## Crystals that contain phosphorus: density and effective electron mass

The table lists the density and effective electron mass of 19 crystals that contain phosphorus, calculated with PBEsol in VASP 6.6.1.

```
crystal               density (g/cm³)  electron mass (mₑ)
ScAlP2 (P-4m2)                  2.426               0.479
Al3BP4 (Amm2)                   2.472               0.499
Sc2AlGaP4 (P3m1)                2.812               1.569
Al7As2P3N2 (Imm2)               3.115               0.186
NaPTeH2O3 (Cm)                  3.198               0.524
Sr2PCl (R-3m)                   3.454               0.441
NaLiAsPN4 (I-4)                 3.645               0.517
AlGa4P5 (R3m)                   3.795               0.385
B8SbAsP6 (Amm2)                 3.903               0.298
Al2InAs2P (Cm)                  4.100               0.331
MgSnSbP (I2_12_12_1)            4.223               0.070
Li2Zn2AsP (P-4m2)               4.315               0.290
AlGaIn4P6 (P3m1)                4.346               0.112
Ga2In5P7 (R3m)                  4.624               0.067
GaIn3P4 (R3m)                   4.643               0.064
Ga5InAs2P4 (Cm)                 4.695               0.079
Ga4InAs2P3 (Cm)                 4.788               0.062
Ga5SbAs3P (Cm)                  5.197               0.030
Ga5InAs5P (P1)                  5.214               0.027
```

Where the effective electron mass is larger, the density is mostly lower. AlGa4P5 and Al7As2P3N2 go against this tendency. The effective electron mass of AlGa4P5 is larger (0.385 mₑ against 0.186 mₑ), yet its density is higher: 3.795 g/cm³ against 3.115 g/cm³.

The 7 crystals that contain indium have a mean density of 4.630 g/cm³, the others one of 3.546 g/cm³. Ga5InAs5P has the highest density, 5.214 g/cm³, while ScAlP2 has the lowest, 2.426 g/cm³.